### Table of mean nearest-neighbour distance and formation energy for crystals of space group P6/mmm that contain copper

Below are the mean nearest-neighbour distance and formation energy of 9 crystals of space group P6/mmm that contain copper. They were calculated, not measured. The method was MACE-MPA-0, and the program was MACE 0.3.16.

\begin{tabular}{lrr}
\hline
crystal & mean nearest-neighbour distance (Å) & formation energy (eV/atom) \\
\hline
LaCu2 & 2.7338 & -0.22 \\
ThCu2 & 2.7248 & -0.21 \\
YCu5 & 2.5846 & -0.19 \\
CaCu5 & 2.5873 & -0.13 \\
TiCu2 & 2.5035 & -0.11 \\
TaCu2 & 2.5248 & 0.04 \\
Cu2Mo & 2.4678 & 0.25 \\
Cu2W & 2.4732 & 0.33 \\
CoCu2Ag & 2.5399 & 0.54 \\
\hline
\end{tabular}

Crystals with a higher formation energy mostly have a smaller mean nearest-neighbour distance. CoCu2Ag does not fit this pattern when set beside TiCu2. Its formation energy is higher, 0.54 eV/atom against -0.11 eV/atom. Its mean nearest-neighbour distance is larger, 2.5399 Å against 2.5035 Å. LaCu2 has the largest mean nearest-neighbour distance of the table, 2.7338 Å. Cu2Mo has the smallest, 2.4678 Å.